## Table of ionisation energy, mean nearest-neighbour distance and minimum direct gap for a set of sheets that contain selenium

This report covers 14 sheets that contain selenium. Their ionisation energy, mean nearest-neighbour distance and minimum direct gap were obtained from PBE calculations carried out in GPAW 26.7.0 and are given in the following table.

| crystal | ionisation energy (eV) | mean nearest-neighbour distance (Å) | minimum direct gap (eV) |
|---|---|---|---|
| Al3Se2S | 5.938 | 2.401 | 2.02 |
| Al6Se5S | 5.878 | 2.437 | 2.02 |
| ZnGa2Se4 | 4.852 | 2.450 | 0.56 |
| Pt3Se4S2 | 5.895 | 2.462 | 1.63 |
| ZnSe | 4.984 | 2.530 | 1.20 |
| Zr3SeS5 | 6.185 | 2.577 | 1.10 |
| ZrSe2 | 5.614 | 2.701 | 1.12 |
| InGeSbSe4 | 5.377 | 2.713 | 0.66 |
| Y2Se3 | 6.663 | 2.811 | 2.51 |
| Sn2TeSe | 4.178 | 2.817 | 0.76 |
| Sn4Te3Se | 4.205 | 2.857 | 0.76 |
| Sb4Te2Se3S | 5.161 | 2.869 | 0.77 |
| BiPTe2Se | 5.052 | 2.877 | 0.78 |
| Pb2TeSe | 4.537 | 2.917 | 1.09 |

Among all entries, the ionisation energy is highest for Y2Se3, with 6.663 eV, and lowest for Sn2TeSe, with 4.178 eV. In general, the larger the minimum direct gap, the higher the ionisation energy, with some exceptions. One departure from the trend concerns Pb2TeSe and InGeSbSe4. With a minimum direct gap of 1.09 eV, Pb2TeSe lies above InGeSbSe4 at 0.66 eV, but its ionisation energy, 4.537 eV, is lower than that of InGeSbSe4, 5.377 eV. A similar departure is observed when Al6Se5S is compared with Zr3SeS5. The minimum direct gap is larger for Al6Se5S (2.02 eV) than for Zr3SeS5 (1.10 eV), whereas the ionisation energy of Al6Se5S (5.878 eV) is lower than that of Zr3SeS5 (6.185 eV).